## Bulk modulus, lattice parameter a and shear modulus of crystals with the rock-salt structure

The table below holds calculated values of bulk modulus, lattice parameter a and shear modulus for 9 crystals with the rock-salt structure. All of them come from r2SCAN runs in GPAW 26.7.0.

\begin{tabular}{lrrr}
\hline
crystal & bulk modulus (GPa) & a (Å) & shear modulus (GPa) \\
\hline
BaTe & 30.5 & 7.078 & 18.1 \\
BaSe & 38.9 & 6.659 & 23.3 \\
BaS & 44.7 & 6.440 & 26.4 \\
SnBi & 51.9 & 6.308 & 26.1 \\
BaO & 75.2 & 5.571 & 39.0 \\
SiGe & 91.7 & 5.208 & 34.7 \\
PdTe & 102.2 & 5.566 & 25.7 \\
TaSi & 168.9 & 5.136 & 79.7 \\
NiO & 217.6 & 4.196 & 97.1 \\
\hline
\end{tabular}

The table shows a tendency for the bulk modulus to decrease as the lattice parameter a increases. Compare PdTe with SiGe: PdTe has the larger lattice parameter a (5.566 Å versus 5.208 Å) but the higher bulk modulus (102.2 GPa versus 91.7 GPa). The bulk modulus decreases steadily along BaO 75.2 GPa, BaS 44.7 GPa, BaSe 38.9 GPa, BaTe 30.5 GPa, where only one element moves down its group.